The following table contains band gaps for 12 crystals that contain hydrogen. The values were calculated with Quantum ESPRESSO 7.5 at the LDA level. The geometries used here had been relaxed with r2SCAN+D3(BJ). Unlike the other values, the mean atomic mass follows from the chemical formula.

```
crystal	band gap (eV)	mean atomic mass (u)
H2O (P4_2nm)	5.5	6
H5C7 (P2_1)	2.7	7
LiHO (P4/nmm)	4.2	8
HO (P4_12_12)	4.1	9
AlHO2 (Cmc2_1)	5.4	15
ScHO2 (R-3m)	3.9	19
ScHO2 (P6_3/mmc)	3.6	19
ScHO2 (Pnma)	4.6	19
PTeH2C8F3 (P-1)	1.1	21
ZnCdH4O4 (P2/m)	1.9	25
ZnAg2SiH8 (P3m1)	0.0	26
ZnAu2SiH8 (P3m1)	0.0	41
```

Crystals with a larger band gap tend to have a lower mean atomic mass. Against this trend, the mean atomic mass of ScHO2 (Pnma) (19 u) is higher than that of H5C7 (7 u), even though the band gap of ScHO2 (Pnma) (4.6 eV) is larger than that of H5C7 (2.7 eV). The 3 crystals that contain zinc have a mean band gap of 0.6 eV, the others one of 3.9 eV.